## Transverse speed of sound, density and shear modulus of crystals that contain barium

Each row is one of 15 crystals that contain barium, with its calculated transverse speed of sound, density and shear modulus. The method was MACE-MPA-0+D3(BJ), and the program was MACE.

| crystal | transverse speed of sound (km/s) | density (g/cm³) | shear modulus (GPa) |
|---|---|---|---|
| Ba2C2S2IN2Cl (Pm) | 1.64 | 3.538 | 10 |
| BaBrClO6 (Cc) | 1.83 | 3.597 | 12 |
| Ba2CuAgO3 (Cm) | 1.74 | 5.280 | 16 |
| Ba4TeSe3 (Pm-3m) | 2.16 | 5.038 | 24 |
| Ba5CaSb2N2 (I4/mmm) | 2.15 | 5.388 | 25 |
| Ba2SrSi6N2O12 (P3) | 3.27 | 3.993 | 43 |
| BaMgMnO3 (Imm2) | 3.16 | 5.207 | 52 |
| BaSr4O5 (Immm) | 3.21 | 5.254 | 54 |
| Ba2Ta2O7 (Fd-3m) | 3.21 | 7.457 | 77 |
| Ba2Sr2Zr3HfO12 (P-1) | 3.63 | 6.246 | 82 |
| BaTi2SnO6 (P4/mmm) | 3.82 | 5.949 | 85 |
| Ba2ZrSnO6 (P4/mmm) | 3.64 | 6.521 | 86 |
| Ba3Zr2SnO9 (P4/mmm) | 3.70 | 6.356 | 87 |
| BaSrHf2O6 (Cmcm) | 3.40 | 7.929 | 92 |
| Ba4Zr3HfO12 (Im-3m) | 3.74 | 6.590 | 92 |

Where the shear modulus is higher, the transverse speed of sound is mostly higher too. One exception is BaSrHf2O6. Its shear modulus is higher than that of BaTi2SnO6, 92 GPa against 85 GPa. Yet its transverse speed of sound is lower, 3.40 km/s against 3.82 km/s. Split the table. The 12 crystals that contain oxygen average 3.20 km/s in transverse speed of sound, the remaining ones 1.98 km/s.